## Crystals that contain selenium: minimum direct gaps

For 10 crystals that contain selenium we ran TASK calculations in GPAW. The table shows the resulting minimum direct gaps. We did not relax the structures with the same method. They had already been relaxed with PBE+D3(BJ). The mean atomic mass in the table is not a calculated result. It follows directly from the formula.

| crystal | structure | minimum direct gap (eV) | mean atomic mass (u) |
|---|---|---|---|
| Ta3SeI7 | P6_3mc | 1.05 | 137 |
| As2Se3 | C2/m | 1.11 | 77 |
| W4SeS7 | P3m1 | 1.51 | 87 |
| W2Se3S | P2/m | 1.54 | 106 |
| ZrSe2 | CdI2 type | 1.62 | 83 |
| InSe | C2/m | 1.86 | 97 |
| SeBr4 | P2_12_12_1 | 2.02 | 80 |
| GaSe | R3m | 2.07 | 74 |
| Ga4Se3S | P3m1 | 2.13 | 68 |
| SeCl4 | P2_12_12_1 | 2.86 | 44 |

If you compare pairs of crystals, the one with the larger minimum direct gap mostly has the lower mean atomic mass. An example that breaks the pattern: InSe (minimum direct gap 1.86 eV, mean atomic mass 97 u) and As2Se3 (minimum direct gap 1.11 eV, mean atomic mass 77 u). Although the minimum direct gap of InSe is larger, its mean atomic mass is higher. SeCl4 comes out on top in minimum direct gap, at 2.86 eV, while Ta3SeI7 sits at the bottom with 1.05 eV.